Mean nearest-neighbour distance, transverse speed of sound, bulk modulus and shear modulus of crystals that contain titanium

This page collects calculated mean nearest-neighbour distance, transverse speed of sound, bulk modulus and shear modulus for 15 crystals that contain titanium. The calculations used PET-MAD-S 1.6 in UPET 0.3.1.

```
crystal	structure	mean nearest-neighbour distance (Å)	transverse speed of sound (km/s)	bulk modulus (GPa)	shear modulus (GPa)
TiCu4GeS6	Cm	2.258	2.38	79.1	24.1
HfTi2NbN4	P2/m	2.154	3.92	245.3	130.2
Ti2VCN2	I4/mmm	2.073	5.25	253.6	150.9
ZrTi2WC4	I-4m2	2.188	4.58	247.3	167.4
TiWBi2O8	C2	1.934	2.36	111.8	46.8
Cs2TiAg2Te4	P4_2/mcm	2.960	1.39	20.5	10.4
TiTa2VC2	Pm	2.107	3.26	209.7	110.7
Hf2Ti3NbN6	C2/m	2.168	3.89	240.7	135.2
Zr2HfTiN4	C2/m	2.218	3.98	216.2	133.6
ZrTi7S8	P-6m2	2.493	4.12	121.1	78.6
TiMoN2	R3m	1.948	2.50	216.4	37.7
TiZnI6	R-3	2.773	1.55	24.6	12.8
Ti2VWSi8	C222	2.497	4.82	160.4	134.2
ZrTiN2	P4/mmm	2.222	4.76	240.5	142.9
Ti3Al2RuN2	P3m1	2.225	4.50	143.0	105.3
```

In this table, shear modulus and bulk modulus tend to rise together. The tendency does not hold for Ti2VWSi8 compared with TiMoN2. Ti2VWSi8 has the higher shear modulus, 134.2 GPa against 37.7 GPa. Its bulk modulus of 160.4 GPa is still lower than the 216.4 GPa of TiMoN2. The highest shear modulus in the table belongs to ZrTi2WC4, at 167.4 GPa. The lowest belongs to Cs2TiAg2Te4, at 10.4 GPa.